Calculated lattice parameter a, Debye temperature, effective electron mass and c-axis lattice thermal conductivity at 300 K of crystals of space group I-4m2 that contain tellurium

Here we collect 11 crystals of space group I-4m2 that contain tellurium. For each one the table gives the lattice parameter a, Debye temperature, effective electron mass and c-axis lattice thermal conductivity at 300 K, calculated with PBEsol using VASP 6.6.1.

```
crystal       a (Å)  elastic Debye temperature (K)  electron mass (mₑ)  c-axis lattice thermal conductivity at 300 K (W/(m K))
Mg3Te2S      4.4017                            210               0.214                                                       4
Cd3Te2S      4.4514                            173               0.058                                                       3
Mg2Zn2CdTe5  4.4442                            190               0.114                                                       4
KLiCdTe2     4.4948                            144               0.151                                                       1
ZnCd2Te3     4.4805                            178               0.063                                                       4
MgCd2Te3     4.5933                            165               0.098                                                       4
KLiZnTe2     4.3391                            175               0.164                                                       1
MgZn2Te3     4.3625                            206               0.110                                                       8
Zn2HgTe3     4.3895                            186               0.036                                                       1
MgZn2Te2Se   4.2588                            216               0.116                                                       5
Cd3Te2Se     4.5071                            166               0.048                                                       4
```

On the whole, a larger lattice parameter a goes with a lower Debye temperature in this table. Expect some exceptions. Compare Mg3Te2S with KLiZnTe2: Mg3Te2S has a larger lattice parameter a (4.4017 Å versus 4.3391 Å), and still its Debye temperature of 210 K is higher than the 175 K of KLiZnTe2. Among these crystals, MgZn2Te2Se has the highest Debye temperature (216 K) and KLiCdTe2 the lowest (144 K).